Results for films with (110) faces that contain cobalt: mean nearest-neighbour distance, maximum atomic spin moment and work function

Listed here are mean nearest-neighbour distance, maximum atomic spin moment and work function for 12 films with (110) faces that contain cobalt. The values were obtained from calculations with PBE in Quantum ESPRESSO 7.5.

| crystal | crystal structure | film | mean nearest-neighbour distance (Å) | max. spin moment of an atom (μB) | work function (eV) |
|---|---|---|---|---|---|
| TiCoCu2(110) | Pmmm | 6.5 Å | 2.415 | 1.00 | 4.460 |
| Co3Ni2Si5(110) | – | 10 Å, Ni at the surface | 2.385 | 0.58 | 4.749 |
| CoNiPt2(110) | Pmmm | 8.7 Å | 2.591 | 2.09 | 5.250 |
| FeCo3(110) | P4/mmm | 7.1 Å | 2.457 | 2.98 | 4.530 |
| CoNiCuIr(110) | Pmm2 | 4.2 Å | 2.487 | 1.91 | 5.072 |
| CoSi(110) | – | 10 Å, Co at the surface | 2.349 | 0.60 | 4.830 |
| FeCo(110) | CsCl type | 10.0 Å | 2.425 | 2.91 | 4.827 |
| HfCoSi(110) | half-Heusler | 8.2 Å | 2.378 | 0.00 | 3.764 |
| TiCo(110) | CsCl type | 4.2 Å | 2.390 | 0.00 | 4.051 |
| MnAlCoCu(110) | P4mm | 6.3 Å | 2.473 | 3.52 | 4.580 |
| CoGe(110) | CsCl type | 10.4 Å | 2.457 | 0.77 | 4.600 |
| Fe2CoNi(110) | P4/mmm | 8.2 Å | 2.410 | 2.95 | 4.730 |

Where the maximum atomic spin moment is larger, the mean nearest-neighbour distance is usually larger too. One exception is given by Fe2CoNi(110) and CoGe(110), with values of maximum atomic spin moment of 2.95 μB and 0.77 μB and values of mean nearest-neighbour distance of 2.410 Å and 2.457 Å. Here the crystal with the larger maximum atomic spin moment, Fe2CoNi(110), has the smaller mean nearest-neighbour distance.